### Calculated densities of states near the Fermi level for crystals that contain zirconium

The following table holds calculated values of the densities of states near the Fermi level for 15 crystals that contain zirconium. The calculations were done with PBE in SIESTA. The calculations were done on structures that had previously been relaxed with PBEsol. The mean atomic mass is listed for reference. It follows from the formula and is not a result of the calculations.

| crystal | DOS within 0.2 eV of the Fermi level (states/eV per atom) | mean atomic mass (u) |
|---|---|---|
| ZrHf3N4 (Pm-3m) | 0.30 | 85.34 |
| ZrSiGe (C2/c) | 0.32 | 63.98 |
| ZrHf4N5 (R-3m) | 0.32 | 87.52 |
| ZrHfTiN3 (P3m1) | 0.34 | 59.93 |
| ZrAl6W (P4/mmm) | 0.35 | 54.62 |
| ZrNbN2 (P-6m2) | 0.38 | 53.04 |
| ZrTiRuN3 (P3m1) | 0.39 | 47.03 |
| Zr2CuAuSi4 (P-4m2) | 0.42 | 69.41 |
| ZrNb2N3 (P-3m1) | 0.44 | 53.18 |
| Zr2VN3 (Immm) | 0.45 | 45.90 |
| ZrNbSi2 (P2_1/m) | 0.47 | 60.08 |
| ZrTa3Si4 (Pm) | 0.48 | 93.30 |
| Zr2TiNiSi4 (Pm) | 0.53 | 50.17 |
| ZrNi (Cmcm) | 0.67 | 74.96 |
| Zr3Mo3Si2 (R32) | 1.06 | 77.21 |

Of all crystals listed, Zr3Mo3Si2 has the highest density of states near the Fermi level, at 1.06 states/eV per atom, and ZrHf3N4 the lowest, at 0.30 states/eV per atom. Within this table, the density of states near the Fermi level gives no clear indication of the mean atomic mass. For the 3 crystals that contain hafnium, the mean density of states near the Fermi level is 0.32 states/eV per atom. For the remaining ones, it is 0.50 states/eV per atom.